## Table of ionisation energy, band gap and mean nearest-neighbour distance for films that contain aluminium

Listed below are 10 films that contain aluminium with their ionisation energy, band gap and mean nearest-neighbour distance, calculated in GPAW 26.7.0 at the PBE level.

| crystal | crystal structure | film | ionisation energy (eV) | band gap (eV) | mean nearest-neighbour distance (Å) |
|---|---|---|---|---|---|
| AlN(001) | rock salt | 8.1 Å | 4.8 | 3.2 | 2.03 |
| AlP(10-10) | wurtzite | 13.4 Å | 5.7 | 1.8 | 2.35 |
| AlGaS3(001) | C2/m | 13.8 Å | 6.5 | 1.4 | 2.30 |
| Al2In2BP5(010) | Cm | 7.7 Å | 5.4 | 1.2 | 2.24 |
| Al2GaAs3(100) | I-4m2 | 8.1 Å | 5.2 | 1.1 | 2.47 |
| Al2CS(11-20) | R3m | 10.4 Å | 4.8 | 0.9 | 2.02 |
| AlAs(110) | – | 12 Å, As at the surface | 5.2 | 0.9 | 2.46 |
| AlGa2SbAs2(010) | Imm2 | 18.8 Å | 4.7 | 0.6 | 2.52 |
| Al5B5Sb2As8(11-20) | – | 9 Å, Sb at the surface | 4.7 | 0.4 | 2.19 |
| CaAl2Ge2(11-20) | P-3m1 | 8.4 Å | 3.9 | 0.4 | 2.63 |

The ionisation energy and the band gap tend to rise together: where the ionisation energy is higher, the band gap is mostly larger as well. Al2In2BP5(010) and AlN(001) depart from this tendency. The ionisation energy of Al2In2BP5(010) is higher (5.4 eV against 4.8 eV), but its band gap is smaller (1.2 eV against 3.2 eV).